This section collects defect formation energy and maximum shift of a host atom for 7 point defects in crystals that contain antimony. All values are my own LDA results from GPAW 26.7.0.

```
crystal      crystal structure                                                defect  defect formation energy (eV)  max. shift of a host atom (Å)
ScSnSbTe4                    –            Sn-on-Sb antisite, sheet, cell of 28 atoms                          −0.3                           0.04
AlGa3In2Sb6               P3m1            In vacancy (site 2 of 2), cell of 35 atoms                           1.6                           0.52
BiSb3Te6                     –     Te vacancy (site 3 of 6), sheet, cell of 19 atoms                           1.8                           0.30
AlGa3Sb2As2               P3m1  Ga vacancy (next to 1 As and 3 Sb), cell of 31 atoms                           1.9                           0.36
KMgSb                   P4/nmm                          Mg vacancy, cell of 23 atoms                           2.5                           0.10
AlGa3Sb4                   R3m            Sb vacancy (site 3 of 4), cell of 31 atoms                           2.8                           0.93
GaBSbAs                    R3m                     Ga interstitial, cell of 29 atoms                           3.2                           2.35
```

The Ga interstitial in GaBSbAs has the highest defect formation energy in the table, at 3.2 eV, and the Sn-on-Sb antisite in ScSnSbTe4 the lowest, at −0.3 eV. Where the maximum shift of a host atom is larger, the defect formation energy tends to be higher too. The In vacancy in AlGa3In2Sb6 goes against this. Its maximum shift of a host atom is larger than that of the Mg vacancy in KMgSb (0.52 Å against 0.10 Å), yet its defect formation energy is lower (1.6 eV against 2.5 eV). All defects here are neutral. Their energies refer to atoms exchanged with the pure elements.